# Crystals of space group Pmmm, lattice parameter b and density of states near the Fermi level

The table lists lattice parameter b and density of states near the Fermi level for 7 crystals of space group Pmmm, calculated with rev-vdW-DF2 in CP2K 2026.2.

| crystal | b (Å) | DOS within 0.2 eV of the Fermi level (states/eV per atom) |
|---|---|---|
| NiRu3 | 3.7388 | 1.251 |
| Nb2AlCu | 4.0368 | 0.665 |
| ZrMoSiGe | 4.0533 | 0.575 |
| Hf2NbVSi4 | 4.6241 | 0.552 |
| HfTiNb2Si4 | 4.6614 | 0.521 |
| Hf2TaVSi4 | 4.6227 | 0.520 |
| Ta4Si3Ge | 4.7346 | 0.424 |

Density of states near the Fermi level: maximum 1.251 states/eV per atom (NiRu3), minimum 0.424 states/eV per atom (Ta4Si3Ge). In most cases, the higher the density of states near the Fermi level, the smaller the lattice parameter b. Compare Hf2NbVSi4 and Hf2TaVSi4: density of states near the Fermi level 0.552 states/eV per atom against 0.520 states/eV per atom, lattice parameter b 4.6241 Å against 4.6227 Å. Here the higher density of states near the Fermi level comes with a lattice parameter b that is larger.